**Point defects in crystals that contain silicon: outward shift of the neighbours, maximum shift of a host atom and defect formation energy**

For 8 point defects in crystals that contain silicon, the table gives the outward shift of the neighbours, maximum shift of a host atom and defect formation energy, as calculated with r2SCAN+D3(BJ)-ATM in the unnamed plane-wave code.

| crystal | crystal structure | defect | mean outward shift of neighbours (Å) | max. shift of a host atom (Å) | defect formation energy (eV) |
|---|---|---|---|---|---|
| Si2Ge2SnC | P3m1 | Si-on-Ge antisite (3-fold site), −2% biaxial strain in the (0001) plane, cell of 54 atoms | −0.025 | 0.03 | −0.06 |
| SiGe9 | I-4 | Ge-on-Si antisite, cell of 40 atoms | 0.040 | 0.04 | −0.03 |
| LaSi | Pnma | La vacancy, cell of 31 atoms | 0.041 | 0.10 | 1.51 |
| Ti3VSi2C2 | P3m1 | C vacancy (next to 6 Ti), cell of 31 atoms | 0.048 | 0.05 | 3.00 |
| TiReSi | P-62m | Re-on-Si antisite (6-fold site), cell of 27 atoms | 0.079 | 0.10 | 4.04 |
| Si2GeN4 | Imma | N vacancy (next to 2 Ge and 2 Si), cell of 27 atoms | 0.002 | 0.14 | 4.57 |
| Y2Si2O7 | C2/m | O vacancy (site 2 of 3), cell of 32 atoms | −0.293 | 0.29 | 6.17 |
| MgSiO3 | R3c | Si-on-Mg antisite, cell of 40 atoms | 0.055 | 0.21 | 6.66 |

The largest outward shift of the neighbours belongs to the Re-on-Si antisite in TiReSi, at 0.079 Å. The smallest belongs to the O vacancy in Y2Si2O7, at −0.293 Å. Defect formation energy and outward shift of the neighbours appear unrelated in these data.

Defects: neutral. Reference for exchanged atoms: the pure elements.